Calculated bulk modulus, Young's modulus and mean nearest-neighbour distance of crystals of three elements

The table holds calculated bulk modulus, Young's modulus and mean nearest-neighbour distance for 10 crystals of three elements. The method was MACE-MPA-0, and the program was MACE.

<table>
<tr><th>crystal</th><th>bulk modulus (GPa)</th><th>Young's modulus (GPa)</th><th>mean nearest-neighbour distance (Å)</th></tr>
<tr><td>CsRbI2 (R-3m)</td><td>10.32</td><td>13</td><td>3.7735</td></tr>
<tr><td>In2AuSb2 (Aea2)</td><td>46.85</td><td>28</td><td>2.9054</td></tr>
<tr><td>Na4Cl3F (Pm-3m)</td><td>23.57</td><td>38</td><td>2.7754</td></tr>
<tr><td>NbAl2Co (I-4m2)</td><td>144.73</td><td>86</td><td>2.7045</td></tr>
<tr><td>Fe4Ni7Pt5 (P-4m2)</td><td>213.81</td><td>246</td><td>2.6022</td></tr>
<tr><td>Ru8SiGe7 (R3)</td><td>171.83</td><td>229</td><td>2.4631</td></tr>
<tr><td>Cr2WSi6 (C222)</td><td>228.50</td><td>376</td><td>2.4617</td></tr>
<tr><td>Zr3Nb2O10 (C2/m)</td><td>249.87</td><td>230</td><td>2.1877</td></tr>
<tr><td>WMoN2 (C2/m)</td><td>445.38</td><td>571</td><td>2.1612</td></tr>
<tr><td>GaFeO3 (R32)</td><td>137.57</td><td>171</td><td>1.9821</td></tr>
</table>

As a rule, the mean nearest-neighbour distance is smaller in the crystals whose Young's modulus is higher. The rule is not strict. Fe4Ni7Pt5 has a higher Young's modulus than GaFeO3 (246 GPa against 171 GPa). Yet its mean nearest-neighbour distance is larger: 2.6022 Å against 1.9821 Å.